For 11 point defects in crystals that contain nitrogen, the table gives the distance to the site's neighbours and change in volume per atom as calculated with MACE-MPA-0. The calculations were run in MACE 0.3.16.

```
crystal     crystal structure                      defect  mean distance to neighbours (Å)  change in volume (%)
YSc3InN5                  R3m   S-doped, cell of 40 atoms                             2.46                 2.353
GaIn5As3N3               P31m                      20% Ge                             2.42                 0.043
ScInN2                 P4/mmm   C-doped, cell of 32 atoms                             2.31                 0.429
ScAlGa4N6                  Cm   S-doped, cell of 36 atoms                             2.31                 2.793
Ti4CN3                 P4/mmm   S-doped, cell of 32 atoms                             2.30                 3.279
VW2N3                    Amm2                      25% Sn                             2.22                 5.149
InN                  wurtzite  Li-doped, cell of 36 atoms                             2.19                -0.801
Si3N4                  P6_3/m   S-doped, cell of 42 atoms                             2.08                 2.826
GaAlN2                 Pmc2_1  Sn-doped, cell of 32 atoms                             2.08                 2.548
Ti2N                 I4_1/amd                     12.5% V                             2.02                -2.237
Si3Sn3N8                   Pm  Al-doped, cell of 28 atoms                             1.92                 1.354
```

Knowing the distance to the site's neighbours of one of these crystals doesn't tell you much about its change in volume per atom. The smallest change in volume per atom belongs to Ti2N with 12.5% V, at -2.237 %. The largest belongs to VW2N3 with 25% Sn, at 5.149 %.